For 18 crystals that contain carbon, the mean nearest-neighbour distance and density were calculated with MS-B86bl using VASP, and the results are given below. The mean atomic mass required no calculation. It was determined from the formula of each crystal.

| crystal | structure | mean nearest-neighbour distance (Å) | mean atomic mass (u) | density (g/cm³) |
|---|---|---|---|---|
| SiC | P3m1 | 1.89 | 20 | 3.177 |
| ZnCN2 | R-3m | 1.48 | 26 | 3.970 |
| Zn2CdC3N6 | C2/m | 1.49 | 30 | 4.239 |
| ZnCd2C3N6 | C2/m | 1.51 | 34 | 4.432 |
| Ni2BC | Amm2 | 1.81 | 35 | 7.261 |
| Ni2BC | C2/m | 1.77 | 35 | 7.162 |
| NiC | Cmcm | 1.69 | 35 | 7.187 |
| CdCN2 | R-3m | 1.53 | 38 | 4.587 |
| MoC | rock salt | 2.18 | 54 | 8.671 |
| TaMo3C4 | Pm-3m | 2.19 | 65 | 10.184 |
| Y6Al2C | Fm-3m | 2.63 | 67 | 4.296 |
| HfTaVC3 | Imm2 | 2.18 | 74 | 11.374 |
| TaMoC2 | P4/mmm | 2.20 | 75 | 11.652 |
| HfTaNbC3 | Imm2 | 2.25 | 81 | 11.747 |
| HfTaMoC3 | Imm2 | 2.22 | 82 | 12.141 |
| Ta3MoC4 | Pm-3m | 2.22 | 86 | 13.075 |
| TaC | rock salt | 2.23 | 96 | 14.451 |
| HfTaWC3 | Imm2 | 2.22 | 97 | 14.357 |

Crystals with a higher mean atomic mass mostly had a larger mean nearest-neighbour distance as well. CdCN2 and SiC did not follow this tendency. CdCN2 had the higher mean atomic mass of the two (38 u against 20 u), but its mean nearest-neighbour distance of 1.53 Å was smaller than the 1.89 Å of SiC. The calculated mean nearest-neighbour distance was largest for Y6Al2C (2.63 Å) and smallest for ZnCN2 (1.48 Å).